**Computed maximum atomic spin moment and band gap for selected crystals of three elements**

Using VASP 6.6.1 with PBEsol+U, the maximum atomic spin moment and band gap were calculated for each of 13 crystals of three elements, and the table records the results. We took the crystal structures as previously relaxed with PBEsol.

```
crystal          structure  max. spin moment of an atom (μB)  band gap (eV)
AlNiF5                Immm                               1.9           4.82
GdGaO3                 R3c                               6.9           3.81
LiCrO2                C2/m                               2.9           2.88
KCrO2                 C2/m                               2.9           2.87
ScFeO3                 R32                               4.2           2.72
FeHO2                 C2/c                               4.2           2.05
TiVO4                 Cmmm                               1.0           1.07
NbRuO4                Cmmm                               0.1           0.00
Th2GdFe9               R3m                               6.7           0.00
BiFeO3    cubic perovskite                               4.5           0.00
GdMgGa               P-62m                               6.9           0.00
TiNbO4               I-4m2                               0.6           0.00
KFeF3     cubic perovskite                               3.9           0.00
```

We split the table into the 3 crystals that contain gadolinium and the others. The mean maximum atomic spin moment was 6.8 μB for the first group and 2.6 μB for the second. Comparing the columns for band gap and maximum atomic spin moment revealed no clear tendency in either direction.